# Density and volume per atom for crystals that contain vanadium

The density and volume per atom given here for 20 crystals that contain vanadium come from r2SCAN calculations in VASP 6.6.1. The mean atomic mass is taken from the formula, not from any calculation.

```
crystal            density (g/cm³)  mean atomic mass (u)  volume per atom (Å³)
TaVO5 (I4mm)                   4.4                 44.56                17.000
Nb2V3Mo (R-3m)                 7.7                 72.43                15.622
HfVMnOs (F-43m)               13.6                118.65                14.508
ZrVPd2Si4 (Pmmm)               6.7                 58.42                14.469
VPdPt (Fddd)                  13.7                117.48                14.290
Ta2V2Si7Ge (Imm2)              7.3                 61.08                13.863
V2WP3 (P-62c)                  7.6                 63.11                13.705
Nb4V2C3 (P-3m1)                7.1                 56.62                13.201
TaVFe2O8 (Amm2)                5.3                 39.30                12.411
Nb3VSiC3 (P3m1)                6.8                 49.22                11.982
TiVC (P3m1)                    5.2                 36.94                11.841
MgTaVO6 (Cm)                   5.6                 39.13                11.674
RbV2SbO6 (I-42m)               5.9                 40.51                11.398
CaV2O6 (Fm-3m)                 3.9                 26.44                11.296
Zr3V2N5 (Immm)                 6.6                 44.56                11.187
HfVO4 (I4_1md)                 7.3                 48.90                11.114
V4CN3 (P3m1)                   5.0                 32.23                10.809
TiTaV2O8 (Pm)                  6.0                 38.22                10.643
TaNbVC3 (C2/m)                 9.5                 60.14                10.498
NbV3C4 (Cmmm)                  6.4                 36.72                 9.555
```

The density mostly follows the mean atomic mass, being higher in crystals whose mean atomic mass is higher. The tendency fails for TaVO5 compared with NbV3C4: mean atomic mass 44.56 u against 36.72 u, yet density 4.4 g/cm³ against 6.4 g/cm³, so its density is lower despite its higher mean atomic mass. TaVO5 has heavier atoms than NbV3C4 but is still less dense, since its volume per atom of 17.000 Å³ exceeds the 9.555 Å³ of NbV3C4. The density is highest for VPdPt and lowest for CaV2O6, at 13.7 g/cm³ and 3.9 g/cm³. Averaged over the 7 crystals that contain oxygen, the density is 5.5 g/cm³. Over the others it is 7.9 g/cm³.